## Films that contain titanium: surface energy and density of states near the Fermi level

15 films that contain titanium. Columns: surface energy and density of states near the Fermi level. Values calculated with PBE, run in the unnamed code.

| crystal | crystal structure | film | surface energy (J/m²) | DOS within 0.2 eV of the Fermi level (states/eV per atom) |
|---|---|---|---|---|
| TiAl3(100) | I4/mmm | 7.8 Å | 1.70 | 0.63 |
| TiMoN2(11-20) | P6_3/mmc | 7.2 Å | 2.33 | 0.58 |
| Hf2TiWC4(010) | C2/m | 6.4 Å | 3.10 | 0.41 |
| TiFeB2(100) | Pmn2_1 | 6.0 Å | 3.00 | 0.56 |
| TiNb4N5(110) | I4/mmm | 6.6 Å | 1.33 | 0.61 |
| TiAl2Ni(100) | I4/mmm | 4.3 Å | 1.37 | 1.13 |
| TiN(110) | rock salt | 9.0 Å | 2.59 | 0.40 |
| TiTaAlC(10-10) | P-3m1 | 5.3 Å | 2.56 | 0.72 |
| Hf2TiCN2(001) | I4/mmm | 20.6 Å | 0.96 | 0.28 |
| TiH2(111) | fluorite | 10.2 Å | 1.29 | 0.75 |
| TiVCo2Si2(100) | Pmn2_1 | 5.4 Å | 2.70 | 1.13 |
| TiCoSi(10-10) | P-62m | 10.4 Å | 2.80 | 1.04 |
| Hf3TiC2N2(110) | P4mm | 6.8 Å | 1.46 | 0.26 |
| HfTiSbP(11-20) | P6_3mc | 9.3 Å | 1.52 | 0.54 |
| Ti2N(001) | rutile | 7.6 Å | 2.68 | 0.97 |

The highest surface energy belongs to Hf2TiWC4(010) (3.10 J/m²) and the lowest to Hf2TiCN2(001) (0.96 J/m²). No clear relation between density of states near the Fermi level and surface energy in this table.